Calculated volume per atom, formation energy, minimum optical phonon frequency and maximum zone-centre phonon frequency without LO shift of crystals of four elements

The following table contains 12 crystals of four elements. For each, the volume per atom, formation energy, minimum optical phonon frequency and maximum zone-centre phonon frequency without LO shift were computed with MACE-MPA-0 in MACE.

<table>
<tr><th>crystal</th><th>volume per atom (Å³)</th><th>formation energy (eV/atom)</th><th>min. optical phonon at Γ (cm⁻¹)</th><th>max. phonon at Γ, no LO shift (cm⁻¹)</th></tr>
<tr><td>GaInAsP (Pmn2_1)</td><td>25.1</td><td>−0.3064</td><td>63.43</td><td>335.2</td></tr>
<tr><td>TiPd6Si3Ge3 (P3m1)</td><td>15.9</td><td>−0.3210</td><td>−106.21</td><td>377.2</td></tr>
<tr><td>Cd8Te3Se2S3 (Pm)</td><td>30.9</td><td>−0.5590</td><td>26.96</td><td>247.5</td></tr>
<tr><td>Ti2SnPbS6 (P4/mmm)</td><td>21.2</td><td>−0.7338</td><td>−137.71</td><td>393.5</td></tr>
<tr><td>ZrHfTi2Si4 (Pm)</td><td>16.2</td><td>−0.7991</td><td>118.23</td><td>383.7</td></tr>
<tr><td>Cs4SnPb3Br12 (Im-3m)</td><td>42.9</td><td>−1.4390</td><td>−27.31</td><td>171.6</td></tr>
<tr><td>Zr4HfCN4 (R3m)</td><td>12.3</td><td>−1.6167</td><td>80.05</td><td>528.1</td></tr>
<tr><td>ScCuSeO (Pmm2)</td><td>16.2</td><td>−1.6216</td><td>98.62</td><td>423.8</td></tr>
<tr><td>BaSn3Pb2O9 (P4/mmm)</td><td>14.2</td><td>−1.7791</td><td>−104.07</td><td>681.4</td></tr>
<tr><td>KLaRu2O6 (I-42m)</td><td>12.5</td><td>−1.8206</td><td>−75.79</td><td>577.8</td></tr>
<tr><td>HfTi2Pb3O9 (P4/mmm)</td><td>13.2</td><td>−2.5158</td><td>−201.38</td><td>766.7</td></tr>
<tr><td>LaLuY2O6 (P3m1)</td><td>14.2</td><td>−3.6314</td><td>61.61</td><td>554.8</td></tr>
</table>

- The highest formation energy in the table belongs to GaInAsP (−0.3064 eV/atom), the lowest to LaLuY2O6 (−3.6314 eV/atom).
- As a rule, the crystals whose formation energy is higher are those whose maximum zone-centre phonon frequency without LO shift is lower. The tendency is not without exceptions.
- Not every pair follows the trend, however. TiPd6Si3Ge3 has a higher formation energy than Cs4SnPb3Br12, with −0.3210 eV/atom compared with −1.4390 eV/atom, but its maximum zone-centre phonon frequency without LO shift of 377.2 cm⁻¹ is higher than the 171.6 cm⁻¹ of Cs4SnPb3Br12.
- Averaged over the 5 crystals that contain oxygen, the formation energy is −2.2737 eV/atom. For the others, the average is −0.8250 eV/atom.

By convention, imaginary phonon frequencies appear in the table below as negative values, and a structure with such a mode is not stable in this form. Calculations of this kind do not establish whether all of these crystals can be synthesised, and some of them exist only on paper.